Single layers: mean nearest-neighbour distance and band gap

For 7 single layers I calculated the mean nearest-neighbour distance and band gap with PBE+D3, using SIESTA, and collected the results in the table below.

```
crystal  mean nearest-neighbour distance (Å)  band gap (eV)
Sb2Te3                                 2.957           0.79
Sb2Se3                                 2.759           0.85
Sb2S3                                  2.746           0.77
GaInTe2                                2.719           1.29
ZnGa2S4                                2.306           1.30
AlP                                    2.284           2.19
BP                                     1.878           0.93
```

There is a general tendency for the mean nearest-neighbour distance to be smaller when the band gap is larger, but it is a tendency, not a strict rule. ZnGa2S4 and BP go against the trend. The band gap is larger for ZnGa2S4 (1.30 eV versus 0.93 eV), but the mean nearest-neighbour distance of ZnGa2S4 (2.306 Å) is larger than that of BP (1.878 Å).